Calculated density, formation energy, density of states near the Fermi level and volume per atom for crystals of space group P4/nmm

For 11 crystals of space group P4/nmm, we calculated the density, formation energy, density of states near the Fermi level and volume per atom with PBEsol, running the unnamed code. Here is what came out.

| crystal | density (g/cm³) | formation energy (eV/atom) | DOS within 0.2 eV of the Fermi level (states/eV per atom) | volume per atom (Å³) |
|---|---|---|---|---|
| ThBiSe | 10.60 | -1.13 | 0.50 | 27.2 |
| LaNiBN | 7.30 | -1.02 | 0.43 | 12.6 |
| ThPt2Ge2 | 13.64 | -0.96 | 0.39 | 18.7 |
| YPt2Ge2 | 11.44 | -0.91 | 0.55 | 18.1 |
| ZrTaC2 | 10.45 | -0.82 | 0.24 | 11.8 |
| ZrNiGe2 | 7.77 | -0.66 | 0.64 | 15.8 |
| LiMgBi | 5.85 | -0.40 | 0.21 | 22.7 |
| ThCu2Sn2 | 9.79 | -0.39 | 0.29 | 20.2 |
| NiAg2Sn | 10.11 | -0.05 | 0.45 | 16.1 |
| NaSiSn | 3.60 | 0.07 | 0.30 | 26.1 |
| AgMo | 10.45 | 0.41 | 0.76 | 16.2 |

The volume per atom ranges from 11.8 Å³ for ZrTaC2 up to 27.2 Å³ for ThBiSe. Across these crystals, the density of states near the Fermi level does not follow the volume per atom in any obvious direction. With a volume per atom of 16.1 Å³ for NiAg2Sn and 16.2 Å³ for AgMo, the two are close, yet the density of states near the Fermi level is 0.45 states/eV per atom for NiAg2Sn and 0.76 states/eV per atom for AgMo. For the 3 crystals that contain nickel, the volume per atom comes to 14.8 Å³ on average, against 20.1 Å³ for the remaining ones.